**Computed formation energy, minimum optical phonon frequency, elastic constant C11 and shear modulus for a set of crystals of space group P-3m1**

Here we compare 13 crystals of space group P-3m1 in terms of their formation energy, minimum optical phonon frequency, elastic constant C11 and shear modulus. The values were computed with PBEsol, using the unnamed plane-wave code.

```
crystal   formation energy (eV/atom)  min. optical phonon at Γ (cm⁻¹)  C11 (GPa)  shear modulus (GPa)
SrCd2F6                      -2.7507                             70.0      126.7                   30
LaSc2N3                      -1.6821                             79.5      289.8                  109
TiNbN2                       -1.5786                            128.7      586.1                  166
Sc2GaN3                      -1.4088                            118.6      424.2                  119
Hf2TaC2N                     -1.2482                            107.1      546.1                  203
Zr2TaC2N                     -1.2359                            134.6      521.3                  191
Ti2TaC2N                     -1.2098                            153.8      582.0                  214
Ta2VC3                       -0.6046                            104.8      611.5                  219
Zr2BC                        -0.6016                            217.7      318.2                  113
TiAlMoC                      -0.5198                             94.7      336.5                  129
TaMo2C2N                     -0.3010                             94.7      587.3                  150
NiSn2                        -0.0987                             86.0       99.8                   26
Ge3C                          0.5372                             51.1      127.2                   48
```

The elastic constant C11 and the shear modulus broadly go together: where the elastic constant C11 is higher, the shear modulus is usually higher as well. One exception is TaMo2C2N: its elastic constant C11 of 587.3 GPa is higher than that of Hf2TaC2N (546.1 GPa), but its shear modulus, 150 GPa, is lower than the 203 GPa of Hf2TaC2N. A useful split is between the 5 crystals that contain tantalum and the others. The mean elastic constant C11 is 569.6 GPa for the former and 288.6 GPa for the latter. These results say nothing about whether the crystals can all be made. Some of them exist only on paper.